Crystals that contain copper, calculated volume per atom, density and formation energy

For 14 crystals that contain copper, volume per atom, density and formation energy were calculated with PBE using CP2K. The results are tabulated below.

| crystal | volume per atom (Å³) | density (g/cm³) | formation energy (eV/atom) |
|---|---|---|---|
| CaZrCuO4 (I4mm) | 12.01 | 5.114 | -2.36 |
| NaCuH2O2 (P-4m2) | 10.28 | 3.244 | -0.86 |
| LiCuIBr (R3m) | 27.41 | 4.200 | -0.82 |
| Al2CuIr (P4/mmm) | 13.55 | 9.487 | -0.55 |
| NiCuRh4S8 (F-43m) | 17.03 | 5.503 | -0.46 |
| CuInS2 (R3m) | 20.38 | 4.938 | -0.45 |
| CaZrCu2Sn2 (R3m) | 22.12 | 6.203 | -0.38 |
| LiCu2P2 (I4/mmm) | 14.65 | 4.442 | -0.33 |
| AlCu2Au (F-43m) | 14.17 | 10.284 | -0.22 |
| Al2CoCu (P4mm) | 13.03 | 5.623 | -0.22 |
| AlCu (R-3m) | 13.86 | 5.422 | -0.12 |
| CoCuGe2 (Pmn2_1) | 14.35 | 7.745 | -0.01 |
| CaHfCu7Hg3 (Pm) | 17.31 | 10.116 | -0.01 |
| CuAuAs (P4/nmm) | 17.51 | 10.603 | 0.16 |

The volume per atom varies without clear regard to the formation energy. The largest volume per atom is found for LiCuIBr and the smallest volume per atom for NaCuH2O2, at 27.41 Å³ and 10.28 Å³.

These results say nothing about whether each crystal can be made, and some of them exist only as calculated structures.